# A survey of crystals of space group Pm-3m by calculated Poisson's ratio, Young's modulus and mean nearest-neighbour distance

Listed below are 8 crystals of space group Pm-3m, each with its Poisson's ratio, Young's modulus and mean nearest-neighbour distance as calculated with HSE06 in the unnamed code.

| crystal | Poisson's ratio | Young's modulus (GPa) | mean nearest-neighbour distance (Å) |
|---|---|---|---|
| Y3AlO | 0.25 | 133.3 | 2.552 |
| Y3GaO | 0.26 | 128.9 | 2.536 |
| TaNb3B4 | 0.24 | 402.5 | 2.292 |
| CdPb3S4 | 0.27 | 80.9 | 2.928 |
| Sc3CuO | 0.20 | 195.3 | 2.348 |
| Y3InO | 0.26 | 123.5 | 2.580 |
| Cd3PbS4 | 0.29 | 87.6 | 2.797 |
| Ti3AlC | 0.22 | 288.9 | 2.245 |

Broadly, the Young's modulus and the mean nearest-neighbour distance move in opposite directions, with some exceptions. For Y3AlO, the Young's modulus of 133.3 GPa exceeds the 128.9 GPa of Y3GaO, yet its mean nearest-neighbour distance is larger, 2.552 Å against 2.536 Å, contrary to the trend. With 2.928 Å, CdPb3S4 has the largest mean nearest-neighbour distance in the table, and Ti3AlC has the smallest, at 2.245 Å.